**Density, volume per atom and formation energy of crystals that contain selenium**

For 8 crystals that contain selenium, the table gives the density, volume per atom and formation energy as calculated with MACE-MPA-0+D3(BJ) in MACE 0.3.16.

```
crystal	structure	density (g/cm³)	volume per atom (Å³)	formation energy (eV/atom)
LiHf2CuSe5	Cmcm	7.218	21.018	-1.176
TiSn3Se8	P-3m1	5.784	24.781	-0.565
Sc3SbTe4Se2	Pm	5.615	27.354	-1.073
Mo2SeS3	P-6m2	5.536	18.351	-0.912
In8Te2Se5S	Pm	5.320	31.226	-0.448
SnSeS	P-3m1	5.290	24.041	-0.474
Zr2Se3S	P3m1	5.212	23.972	-1.425
Mg3Zn3SeO5	R32	4.520	13.103	-1.824
```

The volume per atom mostly increases along with the formation energy: a higher formation energy usually comes with a larger volume per atom. Mo2SeS3 departs from this trend: its formation energy is higher than that of Zr2Se3S (-0.912 eV/atom against -1.425 eV/atom), yet its volume per atom is smaller (18.351 Å³ against 23.972 Å³). With 31.226 Å³, In8Te2Se5S tops the table in volume per atom, and Mg3Zn3SeO5 comes last with 13.103 Å³.